Computed elastic constant C13, Debye temperature and elastic constant C12, crystals of two elements

This table collects elastic constant C13, Debye temperature and elastic constant C12 for 15 crystals of two elements, all obtained from PET-MAD-S 1.6+D3(BJ) calculations in UPET.

| crystal | structure | C13 (GPa) | elastic Debye temperature (K) | C12 (GPa) |
|---|---|---|---|---|
| TaAs | I4_1md | 101.03 | 363 | 110.9 |
| MgTe | wurtzite | 24.63 | 188 | 28.8 |
| GeC | P3m1 | 52.03 | 725 | 92.0 |
| Sn3N4 | P31c | 83.00 | 367 | 90.3 |
| CdTe | wurtzite | 27.53 | 153 | 33.0 |
| ZnS | R3m | 47.06 | 351 | 58.6 |
| GaSb | wurtzite | 21.31 | 257 | 35.1 |
| B6Sb | R-3m | 50.68 | 873 | 123.2 |
| InSb | wurtzite | 24.86 | 193 | 34.4 |
| ZnSe | R3m | 36.84 | 275 | 45.5 |
| AlN | wurtzite | 101.97 | 941 | 123.7 |
| TaN | I4_1md | 100.11 | 598 | 111.8 |
| SiSe2 | I-42d | 28.57 | 244 | 2.8 |
| TaP | I4_1md | 120.04 | 401 | 134.6 |
| GaAs | wurtzite | 27.36 | 324 | 43.4 |

As a rule, the Debye temperature is higher for the crystals whose elastic constant C12 is higher. Compare CdTe and SiSe2. The elastic constant C12 is 33.0 GPa for CdTe and 2.8 GPa for SiSe2, and the Debye temperature is 153 K for CdTe and 244 K for SiSe2. The crystal with the higher elastic constant C12 thus has the lower Debye temperature, against the tendency.

The extremes of elastic constant C12 are 134.6 GPa for TaP and 2.8 GPa for SiSe2. Mean elastic constant C12: 119.1 GPa for the 3 crystals that contain tantalum, 59.2 GPa for the rest.